### Crystals of space group R-3m: Fermi velocity and density of states near the Fermi level

We calculated the Fermi velocity and density of states near the Fermi level of 10 crystals of space group R-3m. The method was PBE, and the program was VASP 6.6.1. The structures used here come from an earlier relaxation with PBEsol. The mean atomic mass is not a calculated result. It follows from the formula.

```
crystal  mean Fermi velocity (×10⁵ m/s)  mean atomic mass (u)  DOS within 0.2 eV of the Fermi level (states/eV per atom)
NiRu                                3.8                 79.88                                                      1.290
AlCo                                3.5                 42.96                                                      0.873
KSnS2                               2.5                 55.48                                                      0.765
TaCu                                5.5                122.25                                                      0.758
CdPt                                7.1                153.75                                                      0.521
Mn2SeO                              3.7                 51.21                                                      0.454
CuPt                                7.6                129.31                                                      0.415
AgPt                                8.5                151.48                                                      0.400
AlGa                               14.1                 48.35                                                      0.395
TiTaC2                              6.8                 63.21                                                      0.296
```

As a rule, the density of states near the Fermi level is lower where the Fermi velocity is higher. The rule does not always hold. KSnS2 and NiRu are a counterexample. With 3.8 ×10⁵ m/s against 2.5 ×10⁵ m/s, NiRu has the higher Fermi velocity. But its density of states near the Fermi level is higher: 1.290 states/eV per atom, against 0.765 states/eV per atom for KSnS2. Compare TaCu with Mn2SeO as well. Their Fermi velocities are 5.5 ×10⁵ m/s and 3.7 ×10⁵ m/s, so the Fermi velocity of TaCu is higher. Their densities of states near the Fermi level are 0.758 states/eV per atom and 0.454 states/eV per atom. The density of states near the Fermi level of TaCu is thus higher, which again goes against the trend. The Fermi velocity ranges from 2.5 ×10⁵ m/s for KSnS2 to 14.1 ×10⁵ m/s for AlGa.